For 10 crystals that contain scandium we compute the mean nearest-neighbour distance and band gap with r2SCAN in the unnamed code. The table gives the values.

```
crystal       structure  mean nearest-neighbour distance (Å)  band gap (eV)
Y2Sc2GaIn2N7       Imm2                               2.2611           1.62
Y2ScInF12         I-42m                               2.0734           6.42
ScAlMgO4            R3m                               1.9266           5.07
ScPS2              C2/c                               2.2722           0.00
Sc2BiSbS4            C2                               2.5924           0.00
Sc2Cu3Ru3C2       P-4m2                               2.1450           0.00
ScNbO4             C2/c                               1.9281           3.80
ScAlAu           P6_3mc                               2.6926           0.00
ScRh          CsCl type                               2.7797           0.00
ScAlGa6N8          C2/m                               2.0620           1.17
```

Among the crystals, ScRh reaches the largest mean nearest-neighbour distance with 2.7797 Å, while ScAlMgO4 shows the smallest mean nearest-neighbour distance with 1.9266 Å. In most cases a larger band gap comes with a smaller mean nearest-neighbour distance. A case that does not fit is the comparison of Y2ScInF12 (band gap 6.42 eV, mean nearest-neighbour distance 2.0734 Å) with ScNbO4 (band gap 3.80 eV, mean nearest-neighbour distance 1.9281 Å), where the larger band gap is accompanied by a larger mean nearest-neighbour distance.